For 10 crystals of space group Cm that contain oxygen we have calculated the band gap and mean nearest-neighbour distance with PBE+D3(BJ), using VASP, and the results are collected in the following table. The mean atomic mass in the table is not a result of the calculations. It follows directly from the formula.

| crystal | mean atomic mass (u) | band gap (eV) | mean nearest-neighbour distance (Å) |
|---|---|---|---|
| VWMo2SO7 | 48 | 0.0 | 2.04 |
| CdSn5O6 | 67 | 0.4 | 2.20 |
| NbWO4 | 57 | 0.0 | 2.04 |
| Sb4TeSe4O | 95 | 0.0 | 2.64 |
| ZnSnO2 | 54 | 1.2 | 2.10 |
| SiGeN2O | 29 | 3.6 | 1.71 |
| As4TeSe4O | 76 | 0.0 | 2.42 |
| Bi4TeSe4O | 130 | 0.2 | 2.74 |
| ZnSn7O8 | 64 | 0.8 | 2.16 |
| Li3AuH4O4 | 24 | 2.1 | 1.32 |

Crystals with a larger mean nearest-neighbour distance tend to have a higher mean atomic mass as well, though the rule is not without exceptions. The tendency does not hold for ZnSnO2 and NbWO4. Here the crystal with the larger mean nearest-neighbour distance, ZnSnO2 (2.10 Å against 2.04 Å), has the lower mean atomic mass: 54 u against 57 u. Along the series As4TeSe4O 2.42 Å, Sb4TeSe4O 2.64 Å, Bi4TeSe4O 2.74 Å, in which a single element moves down its group, the mean nearest-neighbour distance goes up with every step.

Calculations of this kind do not show whether all of these crystals can be made, and some of them exist only on paper.